## Crystals that contain phosphorus: mean nearest-neighbour distance, density of states near the Fermi level and density

For this exercise I calculated the mean nearest-neighbour distance, density of states near the Fermi level and density of 16 crystals that contain phosphorus with rev-vdW-DF2, running CP2K 2026.2, and collected the results in the table below. Whether all of these crystals can be made is not something these calculations show. Some of them exist only on paper.

| crystal | mean nearest-neighbour distance (Å) | DOS within 0.2 eV of the Fermi level (states/eV per atom) | density (g/cm³) |
|---|---|---|---|
| Sb4PI (P4mm) | 2.84 | 0.506 | 5.68 |
| WP2 (C2/m) | 2.39 | 0.303 | 9.21 |
| ScP (rock salt) | 2.65 | 0.125 | 3.39 |
| AlInSbP (P3m1) | 2.58 | 0.103 | 4.38 |
| ZrRuP (P-62m) | 2.55 | 0.637 | 8.03 |
| HfRuP (P-62m) | 2.53 | 0.599 | 11.45 |
| TiRuP (P-62m) | 2.46 | 0.764 | 7.22 |
| BaPd2P2 (I4/mmm) | 2.65 | 0.412 | 7.08 |
| ScInPI (P4mm) | 2.86 | 0.093 | 4.36 |
| TaNbP2 (Pmm2) | 2.54 | 0.196 | 8.73 |
| ZnSiP2 (R3m) | 2.26 | 0.111 | 3.30 |
| InP (rock salt) | 2.78 | 0.561 | 5.66 |
| TaP (P-62m) | 2.43 | 0.401 | 9.81 |
| CdGeAsP (R3m) | 2.49 | 0.358 | 4.72 |
| ScTaP2Cl2 (P2/m) | 2.49 | 0.291 | 4.73 |
| WP2 (I4/mcm) | 2.36 | 0.567 | 9.24 |

Of all entries, HfRuP has the highest density, at 11.45 g/cm³, and ZnSiP2 the lowest, at 3.30 g/cm³. On the whole, density of states near the Fermi level rises with density in this table, though not in every case. Compare WP2 (C2/m) with InP: with density values of 9.21 g/cm³ and 5.66 g/cm³, the density of WP2 (C2/m) is higher. Its density of states near the Fermi level, however, is lower, at 0.303 states/eV per atom against 0.561 states/eV per atom. With density values of 7.22 g/cm³ and 7.08 g/cm³, TiRuP and BaPd2P2 are hard to tell apart by density. Their density of states near the Fermi level separates them clearly, 0.764 states/eV per atom against 0.412 states/eV per atom.